Mean nearest-neighbour distance, ionisation energy and surface energy, films with (010) faces

Mean nearest-neighbour distance, ionisation energy and surface energy were calculated for 10 films with (010) faces with PBE+D3 in CP2K 2026.2 and are collected below.

\begin{tabular}{lrrrrr}
\hline
crystal & crystal structure & film & mean nearest-neighbour distance (Å) & ionisation energy (eV) & surface energy (J/m²) \\
\hline
GaIn2Sb3(010) & Imm2 & 6.8 Å & 2.780 & 4.4 & 0.56 \\
In3Sb2As(010) & Imm2 & 6.9 Å & 2.757 & 4.7 & 0.54 \\
ZnHg2Te3(010) & Imm2 & 13.8 Å & 2.714 & 5.0 & 0.25 \\
Li2AgBr3(010) & C2/m & 12.0 Å & 2.653 & 5.9 & 0.43 \\
Hg3SeS2(010) & Cm & 19.0 Å & 2.555 & 5.4 & 0.33 \\
CaMgF4(010) & Cmmm & 3.6 Å & 2.107 & 6.8 & 0.82 \\
ZnCd3O4(010) & C2/m & 4.9 Å & 2.050 & 4.9 & 1.25 \\
GeSnO4(010) & Cmmm & 10.0 Å & 1.960 & 7.2 & 1.27 \\
SiGeO4(010) & Pc & 10.2 Å & 1.655 & 8.0 & 1.54 \\
SrCO3(010) & Pnma & 10.3 Å & 1.542 & 6.0 & 1.00 \\
\hline
\end{tabular}

Of all entries, SiGeO4(010) has the highest ionisation energy and GaIn2Sb3(010) the lowest (8.0 eV and 4.4 eV). Where the ionisation energy is higher, the mean nearest-neighbour distance is mostly smaller. Exception: Li2AgBr3(010) has the higher ionisation energy (5.9 eV vs 4.9 eV for ZnCd3O4(010)), but its mean nearest-neighbour distance is larger (2.653 Å vs 2.050 Å). Mean ionisation energy: 6.5 eV for the 4 crystals that contain oxygen, 5.4 eV for the others.